The table below gives the ionisation energy, minimum direct gap and electron affinity of 14 films that contain phosphorus, all calculated with PBE0@PBE in GPAW 26.7.0. The crystal structures had been relaxed with r2SCAN before these calculations.

```
crystal	crystal structure	film	ionisation energy (eV)	minimum direct gap (eV)	electron affinity (eV)
Mg4PBr5(10-10)	P-62m	13.6 Å	6.60	4.1	2.669
BPS4(100)	I-4	10.6 Å	6.50	4.0	2.626
Al2InP3(11-20)	P3m1	4.0 Å	6.69	3.7	3.047
Al4As3P(010)	Cm	4.0 Å	6.58	3.7	3.066
GaInP2(11-20)	R3m	8.0 Å	6.05	2.9	3.354
Al3As2P(010)	Imm2	17.9 Å	6.19	2.9	3.892
Ga3As2P(100)	I-4m2	8.0 Å	5.82	2.8	3.390
Mg3P2(111)	Pn-3m	3.5 Å	5.13	2.8	2.369
Sr3P4(010)	Fdd2	8.6 Å	3.87	2.4	1.509
BaCd2P2(10-11)	P-3m1	6.9 Å	4.30	2.3	1.974
Al2BAsP2(100)	Imm2	5.5 Å	6.16	1.8	4.578
HgP4(010)	P2_1/c	10.4 Å	5.58	1.7	3.837
Ba2TlPCl2(11-20)	P-6m2	6.6 Å	3.41	1.5	1.915
NaSnP(11-20)	P6_3mc	9.8 Å	4.39	1.3	3.166
```

Mg4PBr5(10-10) has the largest minimum direct gap in the table (4.1 eV). The smallest minimum direct gap belongs to NaSnP(11-20) (1.3 eV). On the whole, the ionisation energy is higher where the minimum direct gap is larger. Mg3P2(111) and Al2BAsP2(100) go against this. The minimum direct gap of Mg3P2(111) is larger (2.8 eV against 1.8 eV), but its ionisation energy is lower (5.13 eV against 6.16 eV).